**Band gap and effective hole mass, crystals that contain platinum**

The table lists band gap and effective hole mass for 9 crystals that contain platinum. All values are calculated with PBE in Quantum ESPRESSO.

```
crystal                band gap (eV)  hole mass (mₑ)
CsRbPtCl6 (F-43m)              1.938           3.374
Ca2Pt3O8 (R-3m)                1.008           3.080
K2PtCl6 (Fm-3m)                1.774           2.616
Na2PtO3 (Fddd)                 1.469           1.935
PtSn3S8 (R-3m)                 0.994           1.579
TiPtSi (half-Heusler)          0.883           0.748
Ti3NiPt2Ge3 (I-4m2)            0.677           0.733
Li2Pt4BiAsO8 (P4mm)            0.530           0.573
HfPtSi (half-Heusler)          1.245           0.406
```

CsRbPtCl6 has the largest effective hole mass (3.374 mₑ), and HfPtSi has the smallest effective hole mass (0.406 mₑ). Where band gap is larger, effective hole mass is mostly larger as well. HfPtSi and TiPtSi go against this. HfPtSi has the larger band gap (1.245 eV against 0.883 eV) but a smaller effective hole mass (0.406 mₑ against 0.748 mₑ). For Ca2Pt3O8 and PtSn3S8, band gap is nearly equal at 1.008 eV and 0.994 eV, yet effective hole mass is 3.080 mₑ and 1.579 mₑ.